Below you find the band gap, density and lattice parameter b for 6 crystals of space group Pnma that contain chlorine. The numbers are calculated values. We used r2SCAN in VASP.

| crystal | band gap (eV) | density (g/cm³) | b (Å) |
|---|---|---|---|
| PbCl2 | 4.31 | 5.8 | 4.55 |
| KClO3 | 6.16 | 2.4 | 5.56 |
| TlPbCl3 | 3.29 | 5.8 | 4.49 |
| BiSeCl | 2.01 | 6.1 | 4.04 |
| CsClO3 | 6.15 | 3.3 | 6.02 |
| BaCl2 | 5.57 | 3.9 | 4.74 |

In most cases a larger band gap goes with a larger lattice parameter b. The tendency does not always hold. For KClO3 the band gap is 6.16 eV, for CsClO3 it is 6.15 eV. The lattice parameter b of KClO3 is 5.56 Å, which is smaller than the 6.02 Å of CsClO3. The largest lattice parameter b belongs to CsClO3 (6.02 Å). The smallest lattice parameter b belongs to BiSeCl (4.04 Å).